### Band gap and net spin moment per atom of crystals that contain fluorine

This table holds the band gap and net spin moment per atom that I calculated for 9 crystals that contain fluorine. The calculations were done with LAK in VASP 6.6.1. All structures used here had first been relaxed with PBEsol.

```json
[
  {"crystal": "FeF2", "structure": "P4_2/mnm", "band gap (eV)": 0.0, "net moment per atom (μB)": 1.33},
  {"crystal": "CuF2", "structure": "P4_2/mnm", "band gap (eV)": 0.0, "net moment per atom (μB)": 0.33},
  {"crystal": "K2LiMnF6", "structure": "Fm-3m", "band gap (eV)": 0.0, "net moment per atom (μB)": 0.40},
  {"crystal": "NiF2", "structure": "rutile", "band gap (eV)": 3.4, "net moment per atom (μB)": 0.00},
  {"crystal": "BaNiF4", "structure": "Cmc2_1", "band gap (eV)": 3.1, "net moment per atom (μB)": 0.33},
  {"crystal": "CrNiF4", "structure": "Cmmm", "band gap (eV)": 0.0, "net moment per atom (μB)": 0.67},
  {"crystal": "MnNiF4", "structure": "Cmmm", "band gap (eV)": 2.0, "net moment per atom (μB)": 1.17},
  {"crystal": "K2NiF4", "structure": "I4/mmm", "band gap (eV)": 3.8, "net moment per atom (μB)": 0.00},
  {"crystal": "K2MnAuF6", "structure": "Fm-3m", "band gap (eV)": 0.0, "net moment per atom (μB)": 0.40}
]
```

Sorting by band gap shows a tendency: the crystals with a larger band gap mostly have a smaller net spin moment per atom. An exception is MnNiF4: its band gap (2.0 eV) is larger than that of CuF2 (0.0 eV), yet its net spin moment per atom (1.17 μB) is larger than that of CuF2 (0.33 μB).